**Band gap, electron affinity and ionisation energy of sheets that contain selenium**

The table holds the band gap, electron affinity and ionisation energy of 9 sheets that contain selenium. All values are my own calculations with MS2, run in VASP 6.6.1. The geometries come from an earlier relaxation with PBE+D3(BJ).

```
crystal            form  band gap (eV)  electron affinity (eV)  ionisation energy (eV)
ZrSe2          4 layers            0.4                   5.329                   5.755
ZrHfSe4        2 layers            0.5                   5.207                   5.716
GeSn2Se6   single layer            0.7                   5.300                   6.021
BiSbTe2Se  single layer            0.8                   4.367                   5.160
ZnPbSe2        4 layers            0.9                   4.731                   5.629
SnSe2          2 layers            0.9                   5.208                   6.146
MoSeS          2 layers            1.0                   3.746                   4.780
MoSe2          3 layers            1.0                   4.121                   5.165
WMoSe2S2   single layer            1.6                   3.968                   5.575
```

In this set the band gap is smallest for ZrSe2 (0.4 eV) and largest for WMoSe2S2 (1.6 eV). There is a tendency for the band gap to be smaller in crystals whose electron affinity is larger, but it does not hold for every pair.

SnSe2 does not fit this: its electron affinity is larger than that of BiSbTe2Se (5.208 eV against 4.367 eV), yet its band gap is larger (0.9 eV against 0.8 eV). I get a mean band gap of 1.2 eV for the 3 crystals that contain molybdenum and 0.7 eV for the remaining ones.